Calculated values of volume per atom, density and formation energy for crystals of space group Pmm2

The following table holds the volume per atom, density and formation energy of 18 crystals of space group Pmm2. Each value was obtained from a PBEsol calculation in VASP 6.6.1.

```
crystal       volume per atom (Å³)  density (g/cm³)  formation energy (eV/atom)
Ta3Zn                         17.0             14.8                      0.1880
CuAu2Sn                       17.2             13.9                     -0.0438
Cu2AgIr                       13.6             13.0                      0.2571
Ag3Bi                         20.0             11.1                      0.0993
Ag7Pd                         16.4             10.9                     -0.0151
TaVNi6                        11.4             10.7                     -0.3109
RuOsB4                         9.0             10.3                     -0.2808
Zn3Pd3As2                     15.0              9.2                     -0.2433
Al4NiRh2Ir                    12.9              9.1                     -0.9305
AlNi2Cu3AgSn                  13.1              8.9                     -0.1150
Mo2AsP                        15.0              8.2                     -0.5088
GeSn2Pb5                      37.0              7.6                      0.2470
VCr2MoN4                       8.5              7.5                     -0.8559
MgHgTeSe                      30.6              5.9                     -0.5699
KTi2BiO6                      12.6              5.8                     -2.5630
Sr2ScNbO6                     13.2              5.1                     -3.1889
YGaSbP                        28.8              4.5                     -0.3660
Mg4Te2SeS                     28.5              3.4                     -1.0348
```

Crystals with a higher density tend to have a higher formation energy as well. Compare TaVNi6 with GeSn2Pb5. The density is 10.7 g/cm³ for TaVNi6 and 7.6 g/cm³ for GeSn2Pb5. The formation energy, however, is -0.3109 eV/atom for TaVNi6 and 0.2470 eV/atom for GeSn2Pb5, so it is lower for TaVNi6. With a density of 5.9 g/cm³, MgHgTeSe is close to KTi2BiO6 at 5.8 g/cm³. Its formation energy of -0.5699 eV/atom, however, lies well apart from the -2.5630 eV/atom of KTi2BiO6. Of all crystals in the table, Cu2AgIr has the highest formation energy, at 0.2571 eV/atom. The lowest formation energy belongs to Sr2ScNbO6, at -3.1889 eV/atom.